For 10 crystals that contain aluminium, we collect here the mean nearest-neighbour distance, minimum direct gap and density as obtained from r2SCAN+D3(BJ) calculations carried out in VASP 6.6.1.

| crystal | structure | mean nearest-neighbour distance (Å) | minimum direct gap (eV) | density (g/cm³) |
|---|---|---|---|---|
| InAlSb2 | R3m | 2.7016 | 0.95 | 5.034 |
| GaAlAs2 | R3m | 2.4440 | 1.41 | 4.545 |
| AlIn7S8 | Cm | 2.4704 | 1.49 | 4.373 |
| AlB7As8 | Fmm2 | 1.9751 | 0.85 | 3.780 |
| Al8Te4Se3S | P3m1 | 2.5290 | 1.66 | 3.756 |
| Al8Te3Se3S2 | Pm | 2.4603 | 1.26 | 3.535 |
| Al2GaP3 | P3m1 | 2.3553 | 2.61 | 2.975 |
| AlB5P3N3 | Amm2 | 1.6108 | 0.83 | 2.310 |
| AlB5N6 | P-6m2 | 1.5209 | 3.21 | 2.260 |
| AlB7P8 | Pmm2 | 1.8677 | 0.81 | 2.154 |

Crystals with a larger mean nearest-neighbour distance tend to have a higher density as well. Not every pair follows this pattern. Although Al8Te4Se3S has a larger mean nearest-neighbour distance than GaAlAs2, 2.5290 Å versus 2.4440 Å, its density of 3.756 g/cm³ is lower than that of GaAlAs2, which is 4.545 g/cm³. The 3 crystals that contain phosphorus have a mean density of 2.480 g/cm³, compared with 3.898 g/cm³ for the rest.